Density of states near the Fermi level and work function of films that contain germanium

The table below lists density of states near the Fermi level and work function for 7 films that contain germanium, all calculated with vdW-DF-C09 in SIESTA. The crystal structures had been relaxed with PBEsol before these calculations.

```
crystal        crystal structure    film  DOS within 0.2 eV of the Fermi level (states/eV per atom)  work function (eV)
SrNi2Ge2(100)             I4/mmm   4.1 Å                                                      0.614                3.43
Ti2SiGe(010)                Cmmm   4.3 Å                                                      0.468                3.49
MoSiGe(110)                 I4mm   9.2 Å                                                      0.538                4.23
FeGe(10-10)               P6/mmm  14.1 Å                                                      0.705                4.34
Pt2SiGe(100)                Pmma   9.8 Å                                                      0.187                4.86
NiPtGe(100)                 Pmmn   5.6 Å                                                      0.578                4.88
CoPtSiGe(110)               P4mm   7.0 Å                                                      0.650                4.93
```

The work function ranges from 3.43 eV for SrNi2Ge2(100) to 4.93 eV for CoPtSiGe(110). The density of states near the Fermi level gives little guide to the work function here. A mean work function of 4.89 eV holds for the 3 crystals that contain platinum. For the remaining crystals it is 3.87 eV.